## Table of lattice parameter b and minimum optical phonon frequency, crystals of space group P2/m that contain nitrogen

Calculations with SevenNet-0 in SevenNet 0.13.0 gave the lattice parameter b and minimum optical phonon frequency shown here. The set covers 10 crystals of space group P2/m that contain nitrogen.

| crystal | b (Å) | min. optical phonon at Γ (cm⁻¹) |
|---|---|---|
| ZrHfNb2N4 | 3.19 | -165 |
| HfNb2VN4 | 3.13 | -126 |
| HfMo3N4 | 2.90 | -106 |
| ZrW2MoN4 | 2.89 | -103 |
| WMo7N8 | 2.87 | -100 |
| CrMo3N4 | 2.84 | -98 |
| MnMo3N4 | 2.87 | -93 |
| ZrHf2NbN4 | 3.19 | -43 |
| Zr2HfN3 | 3.24 | 70 |
| YScAl2N4 | 3.12 | 115 |

Plotted against the minimum optical phonon frequency, the lattice parameter b shows no clear pattern. The minimum optical phonon frequency spans from -165 cm⁻¹ for ZrHfNb2N4 to 115 cm⁻¹ for YScAl2N4. Where a frequency below is negative, it is imaginary. In that case the structure does not hold in this form.